For 16 crystals that contain iodine, the volume per atom and density were calculated with PBE, using VASP 6.6.1, and are given in the following table. Unlike the other columns, the mean atomic mass is obtained from the formula and not from calculation.

```
crystal,structure,volume per atom (Å³),mean atomic mass (u),density (g/cm³)
Al3Si2I,P-4m2,22.3,44.00,3.3
HfI,WC type,24.3,152.69,10.4
PrW2I2,Fmmm,25.1,152.48,10.1
Sc3I2,P-3m1,25.9,77.73,5.0
PrW2I2,P6_3/mmc,26.5,152.48,9.6
NbSe2I,P3m1,32.4,94.44,4.8
TlCuI3,cubic perovskite,34.1,129.73,6.3
HoTeI,P6/mmm,37.7,139.81,6.2
MgBe2I6,R-3,39.6,89.30,3.7
SrGaI3,cubic perovskite,41.0,107.61,4.4
TmI4,Ccce,44.5,135.31,5.0
CdI,zinc blende,49.3,119.66,4.0
KI2,F-43m,52.4,97.63,3.1
NaAg2I3,R-3m,52.6,103.24,3.3
Cs3SI,Pm-3m,60.2,111.54,3.1
ScTeI4,P-6m2,63.3,113.36,3.0
```

The highest density in the table belongs to HfI, with 10.4 g/cm³, and the lowest to ScTeI4, with 3.0 g/cm³. The volume per atom and the density tend to move in opposite directions across the table.

A counterexample is provided by HoTeI and Al3Si2I. The volume per atom is 37.7 Å³ for HoTeI and 22.3 Å³ for Al3Si2I, so that of HoTeI is larger. The density is 6.2 g/cm³ for HoTeI and 3.3 g/cm³ for Al3Si2I, so that of HoTeI is higher. The atoms of HoTeI are on average heavier than those of Al3Si2I, at 139.81 u against 44.00 u. This is the reason why HoTeI is denser despite its larger volume per atom.